Crystals that contain selenium: minimum direct gaps

For 7 crystals that contain selenium, minimum direct gaps were computed with VASP 6.6.1 at the HSEsol level and are collected below. Crystal structures were relaxed beforehand with LDA. Mean atomic mass is derived from composition, not from the calculations.

```
crystal     structure  minimum direct gap (eV)  mean atomic mass (u)
Pb2TeSe        P4/mmm                      0.2                 155.2
ZnAl2Se2S2       Cmm2                      3.1                  48.8
MgHgSe2         P-4m2                      1.5                  95.7
Cd2TeSe          P3m1                      1.0                 107.8
ZnGa2Se2S2       Cmm2                      2.4                  61.0
Cd3SeS2          P3m1                      1.7                  80.1
ZnIn2Se2S2       Cmm2                      2.0                  73.9
```

Sorting by mean atomic mass gives the exact reverse of the order by minimum direct gap, with no exception. Down the group in the series ZnAl2Se2S2 3.1 eV, ZnGa2Se2S2 2.4 eV, ZnIn2Se2S2 2.0 eV, minimum direct gap falls at each step.